Results for crystals that contain scandium: volume per atom and transverse speed of sound

Below are the calculated volume per atom and transverse speed of sound of 13 crystals that contain scandium. The calculations used SevenNet-l3i5+D3(BJ) as implemented in SevenNet 0.13.0. Calculations of this kind do not show whether all of these crystals can be made, and some of them exist only on paper.

| crystal | volume per atom (Å³) | transverse speed of sound (km/s) |
|---|---|---|
| LaScTa2O8 (P2) | 12.9 | 2.7 |
| ScAlO3 (R3c) | 9.8 | 4.9 |
| ScAl2InO6 (R3) | 10.1 | 4.3 |
| LuScNi2Sb2 (R3m) | 19.1 | 2.2 |
| La2YScO6 (R3) | 14.6 | 3.2 |
| ScAlCu2O4 (C2/m) | 11.3 | 3.3 |
| GdY3Sc4O12 (Pm) | 12.4 | 3.8 |
| LiScSe2 (I4_1/amd) | 19.6 | 2.8 |
| ScGaIn2O6 (P-6m2) | 12.4 | 3.2 |
| ScGaCu2O4 (C2/m) | 11.9 | 2.9 |
| Sc2TaNbO8 (Cm) | 13.9 | 3.1 |
| ScInO3 (R3c) | 12.4 | 3.4 |
| YScO3 (Pnma) | 12.3 | 3.9 |

As a rule, though not without exceptions, the transverse speed of sound is lower for crystals whose volume per atom is larger. A departure from this pattern is seen for GdY3Sc4O12 and ScGaCu2O4. Their volumes per atom are 12.4 Å³ and 11.9 Å³, so GdY3Sc4O12 has the larger volume per atom, but the transverse speeds of sound are 3.8 km/s and 2.9 km/s, so the transverse speed of sound of GdY3Sc4O12 is higher. The comparison of La2YScO6 with LaScTa2O8 also runs against the tendency. The volume per atom of La2YScO6 is larger (14.6 Å³ versus 12.9 Å³), but its transverse speed of sound is higher (3.2 km/s versus 2.7 km/s). The transverse speed of sound ranges from 2.2 km/s for LuScNi2Sb2 to 4.9 km/s for ScAlO3.